Computed band gaps for crystals that contain sulfur

Here are 12 crystals that contain sulfur. We calculated their band gaps with PBE+D3, using Quantum ESPRESSO. One thing to know: the crystal structures came from an earlier relaxation with PBE+D3(BJ). Everything is calculated except the mean atomic mass. That one you read off the formula.

```
crystal         structure  mean atomic mass (u)  band gap (eV)
MgCuS2              P-6m2                    38          0.000
ZnCdP2S6               C2                    43          1.972
Ga2SeS                R3m                    63          1.026
GaBiCS                R3m                    81          1.272
In2SeS              P-3m1                    85          0.575
BiSCl                Pnma                    92          1.797
InSbTe2S              R3m                   105          0.000
Bi4Sb4Te3Se3S6         Pm                   107          0.234
Bi2Sb2Te3S3           R3m                   114          0.425
BiSI                 Pnma                   123          1.729
BiSbTe2S              R3m                   124          0.435
Bi4Te3S3              R3m                   131          0.300
```

Compare the band gap with the mean atomic mass. There's no clear pattern in this table. There are 5 crystals here that contain tellurium. On average their band gap is 0.279 eV, against 1.196 eV for the remaining ones.